## Band gap and shortest interatomic distance of crystals that contain chlorine

The table below lists the band gap and shortest interatomic distance of 9 crystals that contain chlorine, all calculated with PBEsol in the unnamed code.

\begin{tabular}{lrr}
\hline
crystal & band gap (eV) & shortest distance (Å) \\
\hline
LiCl (rock salt) & 6.35 & 2.532 \\
KCl (rock salt) & 5.10 & 3.121 \\
NaCl (rock salt) & 5.01 & 2.801 \\
PbClF (P4/nmm) & 3.35 & 2.523 \\
TlCl (Cmcm) & 2.18 & 2.943 \\
TlCl (rock salt) & 2.09 & 3.167 \\
TlCl (CsCl type) & 1.79 & 3.264 \\
CsGeCl3 (R3m) & 1.33 & 2.417 \\
InCl3 (ReO3 type) & 0.00 & 2.514 \\
\hline
\end{tabular}

The largest shortest interatomic distance in the table belongs to TlCl (CsCl type) (3.264 Å). The smallest shortest interatomic distance belongs to CsGeCl3 (2.417 Å). Knowing the shortest interatomic distance of a crystal in this set tells you little about its band gap.